Crystals that contain hydrogen: calculated density and band gap

The density and band gap of 11 crystals that contain hydrogen were determined by PBEsol calculations in VASP 6.6.1 and are presented below.

```json
[
  {"crystal": "Li2HF", "structure": "C2/m", "density (g/cm³)": 1.8, "band gap (eV)": 4.833},
  {"crystal": "Li2H2SO5", "structure": "P2_1", "density (g/cm³)": 2.1, "band gap (eV)": 5.822},
  {"crystal": "LiH2BrO", "structure": "Cmcm", "density (g/cm³)": 2.8, "band gap (eV)": 4.481},
  {"crystal": "Sr2AlGaSi2H2", "structure": "Pm", "density (g/cm³)": 3.8, "band gap (eV)": 0.195},
  {"crystal": "KAgH2O2", "structure": "Pm", "density (g/cm³)": 3.8, "band gap (eV)": 0.985},
  {"crystal": "Rb2PtH4", "structure": "I4/mmm", "density (g/cm³)": 4.3, "band gap (eV)": 2.484},
  {"crystal": "BaPbH6", "structure": "R-3m", "density (g/cm³)": 5.5, "band gap (eV)": 0.000},
  {"crystal": "Ba8Bi4H2O", "structure": "I4/mmm", "density (g/cm³)": 6.3, "band gap (eV)": 0.447},
  {"crystal": "ZrFeH2", "structure": "Cmmm", "density (g/cm³)": 7.2, "band gap (eV)": 0.000},
  {"crystal": "HgH2", "structure": "rutile", "density (g/cm³)": 7.7, "band gap (eV)": 1.552},
  {"crystal": "ErH2", "structure": "fluorite", "density (g/cm³)": 8.2, "band gap (eV)": 0.000}
]
```

In general, the band gap is smaller where the density is higher, although the relation is not strict. One departure from the trend concerns HgH2 and Sr2AlGaSi2H2: the density of HgH2 is higher (7.7 g/cm³ versus 3.8 g/cm³), yet its band gap (1.552 eV) is larger than that of Sr2AlGaSi2H2 (0.195 eV). Band gaps calculated with PBEsol are usually smaller than the measured values.